Longitudinal speed of sound and shear modulus calculated for crystals that contain lanthanum

The following table contains calculated values of longitudinal speed of sound and shear modulus for 12 crystals that contain lanthanum. The calculations were carried out in the unnamed plane-wave code with PBEsol.

| crystal | longitudinal speed of sound (km/s) | shear modulus (GPa) |
|---|---|---|
| LaAuPb (P6_3mc) | 3.2 | 35.9 |
| Ca3La3CdPb (R-3m) | 3.2 | 18.9 |
| La4TeSO4 (Cmmm) | 4.3 | 29.8 |
| La3SnO (Pm-3m) | 4.2 | 39.5 |
| La3ZrO (Pm-3m) | 4.0 | 32.5 |
| Th3LaZn2 (Fmm2) | 3.2 | 27.9 |
| LaScFeBiO6 (R3) | 5.3 | 57.6 |
| La2Ni2Sn (P4/mbm) | 3.9 | 31.2 |
| LaTaO4 (P2_1) | 5.4 | 63.0 |
| La2Zn (I4/mcm) | 3.2 | 20.9 |
| La2AlGaNi8 (P-6m2) | 5.2 | 61.2 |
| LaMg2TaO6 (C2/m) | 5.8 | 42.6 |

When the crystals are compared in pairs, the one with the higher shear modulus usually also has the higher longitudinal speed of sound. An exception to this tendency is formed by LaAuPb and La4TeSO4. The shear modulus of LaAuPb is higher (35.9 GPa against 29.8 GPa), yet its longitudinal speed of sound (3.2 km/s) is lower than that of La4TeSO4 (4.3 km/s).